### Computed formation energy, density and volume per atom for crystals of space group C2/m that contain iodine

We calculate formation energy, density and volume per atom for 11 crystals of space group C2/m that contain iodine with MACE-MPA-0, running MACE 0.3.16, and list the results below. The column of mean atomic mass comes from the chemical formula alone.

| crystal | formation energy (eV/atom) | density (g/cm³) | mean atomic mass (u) | volume per atom (Å³) |
|---|---|---|---|---|
| Bi4SbIO4 | -0.96 | 9.00 | 115 | 21.20 |
| CdBiS2I | -0.52 | 5.99 | 102 | 28.41 |
| LiAg3I4 | -0.56 | 5.98 | 105 | 29.11 |
| LiPbIO | -1.34 | 5.49 | 89 | 26.98 |
| KTlPb2I6 | -0.98 | 5.34 | 142 | 44.17 |
| Y4PIO4 | -2.93 | 5.13 | 58 | 18.71 |
| RbAuI3 | -0.83 | 4.99 | 133 | 44.16 |
| Ca4SeCI2 | -1.16 | 3.76 | 63 | 27.87 |
| CsRbLi4I6 | -1.44 | 3.71 | 84 | 37.63 |
| Li12I2BrCl9 | -1.76 | 2.64 | 31 | 19.26 |
| Li12IBr2Cl9 | -1.80 | 2.54 | 29 | 18.73 |

The mean atomic mass and the formation energy tend to rise together here: a higher mean atomic mass usually comes with a higher formation energy. Not every pair follows the pattern. For KTlPb2I6 and CdBiS2I, the mean atomic masses are 142 u and 102 u, so KTlPb2I6 has the higher mean atomic mass, yet the formation energies are -0.98 eV/atom and -0.52 eV/atom, and the formation energy of KTlPb2I6 is the lower one. We split the table: 3 crystals contain oxygen and average -1.74 eV/atom for the formation energy, the remaining ones -1.13 eV/atom.